For 10 calcium-doped crystals that contain oxygen, the maximum gap near the Fermi level, change in volume per atom, distance to the site's neighbours and maximum atomic spin moment were calculated with r2SCAN, using the unnamed code. The table collects the results.

<table>
<tr><th>crystal</th><th>crystal structure</th><th>defect</th><th>max. gap near the Fermi level (eV)</th><th>change in volume (%)</th><th>mean distance to neighbours (Å)</th><th>max. spin moment of an atom (μB)</th></tr>
<tr><td>YNbO4</td><td>P2/c</td><td>Ca-doped, cell of 24 atoms</td><td>3.87</td><td>0.976</td><td>2.428</td><td>0.1</td></tr>
<tr><td>ScNbO4</td><td>P2/c</td><td>Ca-doped, cell of 24 atoms</td><td>3.97</td><td>3.191</td><td>2.296</td><td>0.1</td></tr>
<tr><td>YTaO4</td><td>C2/c</td><td>Ca-doped, cell of 24 atoms</td><td>4.60</td><td>0.733</td><td>2.421</td><td>0.1</td></tr>
<tr><td>ScTaO4</td><td>P2/c</td><td>Ca-doped, cell of 24 atoms</td><td>4.48</td><td>3.248</td><td>2.292</td><td>0.2</td></tr>
<tr><td>Ga2O3</td><td>C2/m</td><td>Ca-doped, cell of 30 atoms</td><td>2.89</td><td>4.213</td><td>2.137</td><td>0.2</td></tr>
<tr><td>LaY3O6</td><td>P3m1</td><td>Ca-doped, cell of 40 atoms</td><td>4.50</td><td>0.448</td><td>2.314</td><td>0.3</td></tr>
<tr><td>ZrO2</td><td>Pca2_1</td><td>Ca-doped, cell of 24 atoms</td><td>3.56</td><td>3.236</td><td>2.373</td><td>0.5</td></tr>
<tr><td>Sr2NiTeO6</td><td>I4/m</td><td>Ca-doped, cell of 50 atoms</td><td>1.83</td><td>−0.556</td><td>2.631</td><td>1.7</td></tr>
<tr><td>LiLa2FeO6</td><td>R-3</td><td>Ca-doped, cell of 40 atoms</td><td>1.20</td><td>−0.660</td><td>2.624</td><td>2.4</td></tr>
<tr><td>La2MgMnO6</td><td>R-3</td><td>Ca-doped, cell of 40 atoms</td><td>2.72</td><td>2.906</td><td>2.184</td><td>2.6</td></tr>
</table>

The maximum atomic spin moment and the maximum gap near the Fermi level tend to move in opposite directions: a larger maximum atomic spin moment usually comes with a smaller maximum gap near the Fermi level. Compare Ca-doped LaY3O6 with Ca-doped YNbO4: a larger maximum atomic spin moment for Ca-doped LaY3O6 (0.3 μB against 0.1 μB) comes with a larger maximum gap near the Fermi level (4.50 eV against 3.87 eV). The 3 crystals that contain lanthanum have a mean maximum atomic spin moment of 1.8 μB, the others one of 0.4 μB.